### Crystals of space group C2/m: calculated Fermi velocity and net spin moment per atom

Calculated values of the Fermi velocity and net spin moment per atom for 7 crystals of space group C2/m are summarized below. The calculations used PBEsol as implemented in the unnamed plane-wave code.

| crystal | mean Fermi velocity (×10⁵ m/s) | net moment per atom (μB) |
|---|---|---|
| CoNi2Ru | 2.390 | 0.589 |
| FePd | 3.777 | 1.594 |
| FePt | 3.456 | 1.594 |
| CoNi2Pt | 2.610 | 0.847 |
| AlCo | 2.556 | 0.224 |
| FeNi | 2.651 | 1.573 |
| CoNi2Pd | 2.667 | 0.855 |

A similar net spin moment per atom does not imply a similar Fermi velocity, as FePt and FeNi show: 1.594 μB and 1.573 μB in net spin moment per atom, but 3.456 ×10⁵ m/s and 2.651 ×10⁵ m/s in Fermi velocity. In general, the Fermi velocity is higher where the net spin moment per atom is larger, with some exceptions. CoNi2Ru runs against this trend. Its net spin moment per atom is larger than that of AlCo (0.589 μB against 0.224 μB), yet its Fermi velocity is lower (2.390 ×10⁵ m/s against 2.556 ×10⁵ m/s). The 3 crystals that contain iron have a mean net spin moment per atom of 1.587 μB, the others one of 0.629 μB.